A table of maximum gap near the Fermi level and distance to the site's neighbours for point defects in crystals that contain aluminium

Here we look at 7 point defects in crystals that contain aluminium. For each one, the table gives the maximum gap near the Fermi level and distance to the site's neighbours as calculated with PBE using the unnamed plane-wave code.

```
crystal    crystal structure                      defect  max. gap near the Fermi level (eV)  mean distance to neighbours (Å)
Al4GaAs4P                R3m  Se-doped, cell of 40 atoms                                 1.0                             2.58
TaAlN2O                   Cc  Ti-doped, cell of 30 atoms                                 2.8                             1.90
Al2GaN3                   Cm  Si-doped, cell of 36 atoms                                 3.1                             1.79
ScAlIn2O6              P-6m2   N-doped, cell of 30 atoms                                 1.4                             1.99
Al3BN4                Cmc2_1  Ge-doped, cell of 64 atoms                                 3.6                             1.89
AlGa5N6                   R3                     8.33% O                                 1.6                             2.04
AlBAs2                 P-4m2                      25% Si                                 0.5                             2.40
```

One trend stands out: when the distance to the site's neighbours is larger, the maximum gap near the Fermi level is in most cases smaller. Looking closely, Se-doped Al4GaAs4P and AlBAs2 with 25% Si do not fit the pattern. The distance to the site's neighbours is 2.58 Å for Se-doped Al4GaAs4P and 2.40 Å for AlBAs2 with 25% Si, while the maximum gap near the Fermi level is 1.0 eV for Se-doped Al4GaAs4P and 0.5 eV for AlBAs2 with 25% Si, so the maximum gap near the Fermi level of Se-doped Al4GaAs4P is larger.